**Results for elemental crystals: Fermi velocity, Debye temperature and shear modulus**

Using GPAW with PBEsol, we calculated the Fermi velocity, Debye temperature and shear modulus of 14 elemental crystals. The table summarizes the values.

| crystal | structure | mean Fermi velocity (×10⁵ m/s) | elastic Debye temperature (K) | shear modulus (GPa) |
|---|---|---|---|---|
| K | hcp | 7.914 | 97.84 | 1.4 |
| Sr | hcp | 2.519 | 137.94 | 6.8 |
| Pb | diamond | 8.420 | 101.59 | 9.2 |
| La | fcc | 4.655 | 160.06 | 16.7 |
| S | Pm-3m | 15.057 | 321.13 | 19.0 |
| Ge | Pm-3m | 14.295 | 253.80 | 25.9 |
| Y | P6_3/mmc | 2.568 | 246.15 | 26.2 |
| Sb | bcc | 14.751 | 211.66 | 27.6 |
| Au | hcp | 12.745 | 167.29 | 31.0 |
| Ge | I4/mmm | 16.448 | 296.17 | 33.3 |
| Ge | I4_1/amd | 13.584 | 314.84 | 41.2 |
| Si | I4/mmm | 17.617 | 539.60 | 44.6 |
| Hf | fcc | 4.763 | 222.74 | 47.6 |
| Re | fcc | 7.346 | 412.11 | 194.9 |

Of the crystals in the table, Si has the highest Debye temperature, at 539.60 K, and K has the lowest, at 97.84 K. In most cases, a higher shear modulus goes together with a higher Debye temperature. Comparing Hf with S shows an exception. The shear modulus of Hf is higher (47.6 GPa against 19.0 GPa), while its Debye temperature is lower (222.74 K against 321.13 K). Au and Ge (Pm-3m) likewise go against the tendency. With a shear modulus of 31.0 GPa, Au is above Ge (Pm-3m) at 25.9 GPa. Even so, the Debye temperature of Au is lower: 167.29 K against 253.80 K.